This table holds band gap and lattice parameter a for 6 crystals of space group Pm-3m that contain oxygen. The values come from LDA calculations in CP2K.

```
crystal  band gap (eV)  a (Å)
La3InO           0.000  5.001
Na8Se3O          1.556  6.365
Mg3ZnO4          2.142  4.211
Ca3GeO           0.000  4.639
Ca3ZnO4          1.147  4.620
Mg3NiO4          0.000  4.147
```

No clear trend links lattice parameter a and band gap across these crystals. The largest lattice parameter a belongs to Na8Se3O, the smallest to Mg3NiO4.